Table of point defects in crystals that contain oxygen with maximum atomic spin moment and maximum gap near the Fermi level

The table lists maximum atomic spin moment and maximum gap near the Fermi level for 9 point defects in crystals that contain oxygen. I calculated all values with r2SCAN in the unnamed code.

```
crystal,crystal structure,defect,max. spin moment of an atom (μB),max. gap near the Fermi level (eV)
InGaZnO4,R3m,"Pt-doped, cell of 28 atoms",0.54,1.691
Ba2LaRuO6,P-1,"Cl-doped, cell of 40 atoms",1.68,0.767
Sc2O3,Ia-3,"Sc interstitial, cell of 41 atoms",0.17,3.684
TiO2,C2/m,12.5% N,0.60,0.852
Mg2ZrO4,I-42d,6.25% N,0.64,2.040
NaTi2BiO6,R3,"Na-on-Ti antisite (6-fold site), cell of 30 atoms",0.31,1.422
SiO2,P4_12_12,6.25% Au,0.27,2.978
HfO2,Pca2_1,12.5% H,0.09,2.932
BiVO4,I4_1/a,"middle pair of Cl dopants, cell of 24 atoms",0.70,1.454
```

Crystals with a larger maximum gap near the Fermi level mostly have a smaller maximum atomic spin moment. One exception: Mg2ZrO4 with 6.25% N has a larger maximum gap near the Fermi level than the Na-on-Ti antisite in NaTi2BiO6, 2.040 eV against 1.422 eV, but its maximum atomic spin moment is larger, 0.64 μB against 0.31 μB. The maximum gap near the Fermi level is largest for the Sc interstitial in Sc2O3, with 3.684 eV, and smallest for Cl-doped Ba2LaRuO6, with 0.767 eV.